### Crystals that contain bromine: static permittivity, elastic constant C44 and elastic constant C12

This table covers 7 crystals that contain bromine. For each crystal it gives static permittivity, elastic constant C44 and elastic constant C12. The values come from PBEsol calculations run in the unnamed plane-wave code.

```
crystal,static relative permittivity,C44 (GPa),C12 (GPa)
MgPb2Br6 (P-31m),16,19,25
Li6CdBr8 (Fm-3m),12,17,16
Ca2AuBrO2 (R-3m),9,17,51
Rb2IBrO6 (R3m),8,15,14
K4BrCl3 (R-3m),5,14,10
K2BrClO6 (R3m),7,12,13
Na3BrCl2 (P-6m2),7,7,17
```

The static permittivity is highest for MgPb2Br6 (16) and lowest for K4BrCl3 (5). As a rule, the static permittivity is higher in crystals whose elastic constant C44 is higher. The tendency does not hold for every pair. For K4BrCl3, the elastic constant C44 is higher than for Na3BrCl2 (14 GPa and 7 GPa), but the static permittivity is lower (5 and 7). The 3 crystals that contain chlorine have a mean static permittivity of 6. The other crystals have a mean static permittivity of 11.